The values in the table are the Young's modulus, bulk modulus and volume per atom of 10 crystals that contain yttrium, each calculated with PET-OMat-S in UPET 0.3.1.

```
crystal	structure	Young's modulus (GPa)	bulk modulus (GPa)	volume per atom (Å³)
YSc5N6	C2/m	338.2	184.69	12.1
YScAlN3	Pmmm	285.9	184.29	11.8
Y2Sc3AlN6	Pmmm	298.9	177.89	12.3
YScN2	Fd-3m	304.6	170.23	13.1
Y6ScGaN8	C2/m	233.6	157.10	13.8
YNiIr	Imma	162.6	152.66	16.7
YGaN2	P-6m2	119.2	127.26	14.8
Y3Ti5CdSi6	P31m	85.5	82.18	21.2
TbYAl8	Imm2	116.9	74.78	19.1
Y3ZnTlAs3P	R3m	25.5	36.59	32.3
```

Where the bulk modulus was higher, the volume per atom was usually smaller. A counterexample came from YSc5N6 and YScAlN3: with 184.69 GPa the bulk modulus of YSc5N6 was higher than the 184.29 GPa of YScAlN3, but its volume per atom of 12.1 Å³ was larger than 11.8 Å³.